Crystals of space group P2_1/m, formation energy and mean nearest-neighbour distance

Here are formation energy and mean nearest-neighbour distance for 10 crystals of space group P2_1/m. All values come from AM05 calculations run in SIESTA 5.4.2.

| crystal | formation energy (eV/atom) | mean nearest-neighbour distance (Å) |
|---|---|---|
| CsPH2O4 | −1.907 | 1.4775 |
| KIO3 | −0.809 | 2.0674 |
| PdPtSiGe | −0.579 | 2.4580 |
| RbPH2O4 | −1.884 | 1.4499 |
| KClO3 | −0.766 | 1.7843 |
| NiCu2Sn | −0.044 | 2.5473 |
| NiPtSiGe | −0.523 | 2.3641 |
| KBrO3 | −0.631 | 1.9207 |
| CoPtSiGe | −0.559 | 2.3450 |
| Zr2TaNbN4 | −1.724 | 2.2068 |

There is a general tendency for a higher formation energy to come with a larger mean nearest-neighbour distance. KClO3 and Zr2TaNbN4 don't fit this. The formation energy of KClO3 is higher (−0.766 eV/atom vs. −1.724 eV/atom), but its mean nearest-neighbour distance of 1.7843 Å is smaller than the 2.2068 Å of Zr2TaNbN4. Down the group the mean nearest-neighbour distance goes up step by step, as KClO3 1.7843 Å, KBrO3 1.9207 Å, KIO3 2.0674 Å shows. The mean nearest-neighbour distance runs from 1.4499 Å for RbPH2O4 up to 2.5473 Å for NiCu2Sn.